Table of minimum direct gap and mean nearest-neighbour distance for crystals of three elements

For 13 crystals of three elements, the minimum direct gap and mean nearest-neighbour distance were calculated at the optB86b-vdW level using VASP 6.6.1. The results are collected in the following table. The mean atomic mass column is derived from the formula of each crystal, not calculated.

| crystal | mean atomic mass (u) | minimum direct gap (eV) | mean nearest-neighbour distance (Å) |
|---|---|---|---|
| Bi4Te3Se3 (C2) | 145.6 | 0.55 | 2.874 |
| K2PdS2 (Immm) | 49.7 | 1.57 | 2.721 |
| YHSe (P-6m2) | 56.3 | 1.95 | 2.452 |
| HfPtS4 (P2/m) | 83.6 | 0.91 | 2.451 |
| W3MoS8 (Imm2) | 75.3 | 1.53 | 2.413 |
| ScAlN2 (P4/mmm) | 25.0 | 0.70 | 2.156 |
| SrTiO3 (cubic perovskite) | 36.7 | 2.15 | 2.121 |
| Sc2AlN3 (I4/mmm) | 26.5 | 0.38 | 2.099 |
| HfSiC2 (P6_3mc) | 57.6 | 1.04 | 1.972 |
| K2SiF6 (Fm-3m) | 24.5 | 7.63 | 1.969 |
| AlBN2 (P3m1) | 16.5 | 5.04 | 1.647 |
| CdCN2 (R-3m) | 38.1 | 2.36 | 1.521 |
| H10C15O2 (P-1) | 8.2 | 1.66 | 1.160 |

The mean nearest-neighbour distance is largest for Bi4Te3Se3 and smallest for H10C15O2, at 2.874 Å and 1.160 Å respectively. The mean nearest-neighbour distance and the mean atomic mass tend to rise together: where the mean nearest-neighbour distance is larger, the mean atomic mass is usually higher too. An exception: K2PdS2 has a larger mean nearest-neighbour distance than W3MoS8 (2.721 Å and 2.413 Å), but the mean atomic mass of K2PdS2, 49.7 u, is lower than that of W3MoS8, 75.3 u.